Crystals of space group P3m1 that contain sulfur: band gaps

Below are 8 crystals of space group P3m1 that contain sulfur with their band gaps, calculated with PBE+D3 using GPAW 26.7.0. All structures had been relaxed with PBE+D3(BJ) before these calculations. Mean atomic masses were taken from the formulas rather than calculated.

| crystal | band gap (eV) | mean atomic mass (u) |
|---|---|---|
| Ga8Te2Se3S3 | 0.187 | 71.6 |
| In4Se3S | 0.397 | 91.0 |
| Ga4Te2SeS | 0.480 | 80.6 |
| Ga4Se3S | 0.939 | 68.5 |
| BiSbS2 | 0.000 | 98.7 |
| Ga4TeSe2S | 0.636 | 74.6 |
| Al4Se3S | 1.178 | 47.1 |
| Al4Te2SeS | 0.903 | 59.3 |

Al4Se3S has the largest band gap in the table, at 1.178 eV. BiSbS2 has the smallest band gap, at 0.000 eV. Ordering the crystals by rising mean atomic mass puts them roughly in order of falling band gap.

Compare Ga4Te2SeS and Ga8Te2Se3S3. The mean atomic mass is 80.6 u for Ga4Te2SeS and 71.6 u for Ga8Te2Se3S3, so Ga4Te2SeS has the higher mean atomic mass. Still, its band gap of 0.480 eV is larger than the 0.187 eV of Ga8Te2Se3S3. Here is a series in which a single element moves down its group: Al4Se3S 1.178 eV, Ga4Se3S 0.939 eV, In4Se3S 0.397 eV. The band gap goes down at every step.